**Table of energy above the bulk, mean nearest-neighbour distance and layer spacing for sheets that contain arsenic**

The following table gives energy above the bulk, mean nearest-neighbour distance and layer spacing for 13 sheets that contain arsenic, as calculated by GPAW 26.7.0 at the PBE+D3(BJ) level.

| crystal | form | energy above the bulk (J/m²) | mean nearest-neighbour distance (Å) | layer spacing (Å) |
|---|---|---|---|---|
| NbAsS4 | 2 layers | 0.455 | 2.3934 | 5.902 |
| RhAsI | 2 layers | 0.830 | 2.5586 | 5.426 |
| BiAsTe2Se | 3 layers | 0.482 | 2.9120 | 9.673 |
| Cd2AsBr | 3 layers | 0.301 | 2.6387 | 7.136 |
| TaAsBr | 3 layers | 0.650 | 2.6068 | 6.317 |
| SbAsTeSe2 | 2 layers | 0.461 | 2.7730 | 9.384 |
| ZrHfAs2Br2 | 2 layers | 0.471 | 2.6756 | 6.283 |
| MgZnAsCl | 2 layers | 0.378 | 2.4644 | 6.717 |
| TiAsCl | 2 layers | 0.446 | 2.5056 | 5.960 |
| Ge2AsP | 2 layers | 0.521 | 2.4056 | 6.338 |
| SbAsTe2Se | 2 layers | 0.471 | 2.8773 | 9.634 |
| AsP | 3 layers | 0.690 | 2.3081 | 5.234 |
| TaMoAs2I2 | 2 layers | 0.928 | 2.6363 | 6.386 |

Mean nearest-neighbour distance ranges from 2.3081 Å for AsP to 2.9120 Å for BiAsTe2Se. Layer spacing and mean nearest-neighbour distance tend to rise together across the table. MgZnAsCl and ZrHfAs2Br2 do not follow this tendency. The layer spacing of MgZnAsCl is larger (6.717 Å vs. 6.283 Å), yet its mean nearest-neighbour distance is smaller than that of ZrHfAs2Br2 (2.4644 Å vs. 2.6756 Å).